For 9 crystals that contain tungsten we calculated the bulk modulus, linear thermal expansion coefficient at 300 K, density and Young's modulus with PET-OMAD-S, using UPET 0.3.1, and the results are collected in the following table.

| crystal | structure | bulk modulus (GPa) | linear thermal expansion at 300 K (×10⁻⁶/K) | density (g/cm³) | Young's modulus (GPa) |
|---|---|---|---|---|---|
| WSn3O8 | Immm | 145.91 | 13.2 | 7.5 | 191.4 |
| RuWGe2 | Heusler | 218.50 | 11.6 | 12.5 | 158.3 |
| Ni8WMo | P4/m | 234.73 | 9.4 | 11.0 | 251.4 |
| VW | CsCl type | 234.91 | 6.3 | 13.7 | 169.1 |
| TiRu6W | P4/mmm | 278.82 | 8.3 | 12.6 | 325.8 |
| TaW7 | Im-3m | 279.72 | 5.1 | 19.2 | 296.0 |
| NiW2B2 | Immm | 314.95 | 5.9 | 14.6 | 479.6 |
| CoW2B2 | Immm | 320.89 | 5.7 | 14.8 | 502.2 |
| FeW2B2 | Immm | 323.00 | 5.9 | 14.6 | 470.8 |

On the whole, the linear thermal expansion coefficient at 300 K goes down as the density goes up: where the density is higher, the linear thermal expansion coefficient at 300 K tends to be smaller. The tendency does not hold everywhere. Compare RuWGe2 and Ni8WMo: the density is 12.5 g/cm³ for RuWGe2 and 11.0 g/cm³ for Ni8WMo, while the linear thermal expansion coefficient at 300 K is 11.6 ×10⁻⁶/K for RuWGe2 and 9.4 ×10⁻⁶/K for Ni8WMo, so the linear thermal expansion coefficient at 300 K of RuWGe2 is larger.